Minimum direct gaps of crystals of three elements

For 21 crystals of three elements I calculated minimum direct gaps with PBEsol. The runs were done in CP2K 2026.2, and the results are in the table. The input structures are r2SCAN-relaxed. Mean atomic mass comes from the formula alone, not from the calculations.

\begin{tabular}{lrr}
\hline
crystal & mean atomic mass (u) & minimum direct gap (eV) \\
\hline
KClO3 (P2\_1/m) & 24.51 & 5.4 \\
Ca2SiO4 (P-3m1) & 24.61 & 4.1 \\
SiGeO4 (P-6m2) & 27.45 & 4.2 \\
V2MoO8 (Cmm2) & 29.62 & 1.4 \\
SiGe3O8 (C2/m) & 31.16 & 2.2 \\
CaMoO4 (I4\_1/a) & 33.34 & 3.3 \\
SrTiO3 (P2\_1/m) & 36.70 & 4.2 \\
AlGa5N6 (R3) & 38.30 & 2.2 \\
YNbO4 (P2/c) & 40.97 & 3.7 \\
Rb2PdF6 (Fm-3m) & 43.48 & 2.2 \\
HfGe3O8 (C2/m) & 43.70 & 1.9 \\
TaNbO5 (P2\_1/m) & 50.55 & 2.9 \\
Zn8Se3S5 (P3m1) & 57.52 & 1.3 \\
Ga3In2P5 (R3m) & 59.37 & 0.7 \\
HfSnO4 (I4\_1md) & 60.20 & 2.1 \\
LuTa3O9 (P2\_1/m) & 66.29 & 3.6 \\
Hf2SeN2 (P-3m1) & 92.79 & 1.8 \\
Cs2PdI6 (I4/mmm) & 125.96 & 0.7 \\
GePb4Te5 (R-3m) & 153.94 & 0.6 \\
CdHg5Te6 (P1) & 156.75 & 0.7 \\
Pb6Te5Se (P-3m1) & 163.35 & 0.6 \\
\hline
\end{tabular}

Splitting the table, the 12 crystals that contain oxygen average 3.2 eV in minimum direct gap, against 1.2 eV for all others. There is an inverse tendency between minimum direct gap and mean atomic mass. Where the minimum direct gap is larger, the mean atomic mass is mostly lower. Compare LuTa3O9 with V2MoO8: minimum direct gap 3.6 eV against 1.4 eV, so LuTa3O9 has the larger minimum direct gap. Its mean atomic mass, 66.29 u, is still higher than the 29.62 u of V2MoO8.